For this exercise, 10 crystals of space group C2/c that contain oxygen were calculated with r2SCAN in VASP, and the table gives their minimum direct gap, mean nearest-neighbour distance and formation energy. The mean atomic mass is not a result of the calculations. It follows directly from the chemical formula.

| crystal | minimum direct gap (eV) | mean nearest-neighbour distance (Å) | mean atomic mass (u) | formation energy (eV/atom) |
|---|---|---|---|---|
| CaPb2O5 | 0.83 | 2.1067 | 66.8 | -1.51 |
| CaSn2O5 | 2.24 | 2.0100 | 44.7 | -2.16 |
| CaGe2O5 | 3.38 | 1.8416 | 33.2 | -2.32 |
| V2O5 | 1.71 | 1.7013 | 26.0 | -2.46 |
| LiInSi2O6 | 4.70 | 1.7052 | 27.4 | -2.69 |
| LiNbO3 | 4.12 | 1.9363 | 29.6 | -2.80 |
| MgSiO3 | 5.64 | 1.6947 | 20.1 | -3.11 |
| Ta2O5 | 3.79 | 1.8964 | 63.1 | -3.11 |
| CaSi2O5 | 6.01 | 1.7325 | 22.0 | -3.15 |
| LuTaO4 | 4.69 | 1.9592 | 70.0 | -3.55 |

If we order the crystals by minimum direct gap, the formation energy mostly falls along the list. Check LiInSi2O6 and Ta2O5 for yourself. LiInSi2O6 has the larger minimum direct gap (4.70 eV, against 3.79 eV for Ta2O5), yet its formation energy (-2.69 eV/atom) is higher than that of Ta2O5 (-3.11 eV/atom). The largest minimum direct gap in the table is that of CaSi2O5, at 6.01 eV. At the other end stands CaPb2O5, with 0.83 eV.